Calculated lattice parameter a and lattice parameter b across crystals of space group P2/m that contain oxygen

Using LDA in CP2K, we calculated the lattice parameter a and lattice parameter b of 6 crystals of space group P2/m that contain oxygen, and the results are listed below. Mean atomic mass needs no calculation of the crystal. It is fixed by the formula.

```
crystal	a (Å)	mean atomic mass (u)	b (Å)
AlGaCu2O4	5.01	36.0	2.881
ScAlCu2O4	5.22	32.9	2.990
Mg4ZnCdO6	5.26	30.9	3.027
AlInCu2O4	5.37	41.6	3.033
Sc4CCl4O	5.74	35.0	3.314
Y4AsClO4	6.49	53.0	3.767
```

Without a single exception, lattice parameter b and lattice parameter a put these crystals in the same order. For lattice parameter a, the extremes are Y4AsClO4 (6.49 Å), with the largest value, and AlGaCu2O4 (5.01 Å), with the smallest value. Splitting the table, the 3 entries that contain copper come out at a mean lattice parameter a of 5.20 Å, compared with 5.83 Å for the remainder.